**Crystals of space group P4_32_12 and their static permittivity, density and lattice parameter a**

The table below lists the static permittivity, density and lattice parameter a of 6 crystals of space group P4_32_12, calculated with PBE in VASP 6.6.1.

```
crystal  static relative permittivity  density (g/cm³)   a (Å)
SO2                               4.0            1.473  6.1595
SiO2                              4.0            2.165  5.0916
GeO2                              5.7            3.671  5.0925
CO2                               7.6            3.111  4.0751
Si                               23.3            2.540  5.6756
TeO2                             24.2            5.613  4.9758
```

Compare the static permittivity and density columns: a higher static permittivity tends to go with a higher density. GeO2 and Si break the rule: Si has a higher static permittivity (23.3 against 5.7) and still a lower density (2.540 g/cm³ against 3.671 g/cm³). Here a step down the group does not always shift the static permittivity the same way: CO2 7.6, SiO2 4.0, GeO2 5.7.